Calculated effective hole mass, elastic constant C11 and effective electron mass of crystals of space group Pn-3m

The table holds calculated effective hole mass, elastic constant C11 and effective electron mass of 6 crystals of space group Pn-3m. Method: PBEsol. Program: VASP. The column for mean atomic mass is not a result of the calculations. It is taken from the formula.

| crystal | hole mass (mₑ) | C11 (GPa) | electron mass (mₑ) | mean atomic mass (u) |
|---|---|---|---|---|
| Ag2Se | 0.71 | 44.0 | 0.26 | 98 |
| Au2Se | 0.60 | 68.5 | 0.32 | 158 |
| Ag2S | 0.54 | 53.6 | 0.36 | 83 |
| Cu2S | 0.47 | 76.0 | 0.21 | 53 |
| Au2S | 0.40 | 85.4 | 0.19 | 142 |
| Cu2O | 0.35 | 140.0 | 0.95 | 48 |

The elastic constant C11 is highest for Cu2O (140.0 GPa) and lowest for Ag2Se (44.0 GPa). A larger effective hole mass mostly goes with a lower elastic constant C11. Compare Au2Se and Ag2S. For Au2Se, the effective hole mass is 0.60 mₑ, for Ag2S it is 0.54 mₑ. So the effective hole mass of Au2Se is larger. But the elastic constant C11 of Au2Se, 68.5 GPa, is higher than that of Ag2S, 53.6 GPa. Series with one element moving down a group: Cu2S 76.0 GPa, Ag2S 53.6 GPa, Au2S 85.4 GPa. The elastic constant C11 does not change in one direction throughout.